Using GPAW 26.7.0 with local orbitals at the LDA level, we calculated the band gaps of 9 crystals that contain zinc. The table summarizes the results. Prior relaxation of the structures used PBE. The mean atomic mass is not a calculated result but follows from the chemical formula.

```
crystal     structure  band gap (eV)  mean atomic mass (u)
ZnGa2Te4          I-4            0.9                   102
MgZn3Pb2S6     P4/mmm            0.0                    69
ZnGa2          P4/mmm            0.0                    68
MnZn        CsCl type            0.0                    60
Mg2ZnCd3O6         Cm            0.6                    46
MgZnCdO3           Cm            0.9                    42
Mg2Zn3CdO6         Cm            1.0                    38
MgZn2O3            Cm            1.4                    34
ZnBe3O4          Amm2            3.5                    20
```

A larger band gap mostly goes with a lower mean atomic mass. ZnGa2Te4 departs from this trend: its band gap of 0.9 eV exceeds the 0.0 eV of MnZn, yet its mean atomic mass of 102 u is higher than the 60 u of MnZn.

Some of the crystals considered here are hypothetical, and calculations of this type cannot show whether they can be prepared.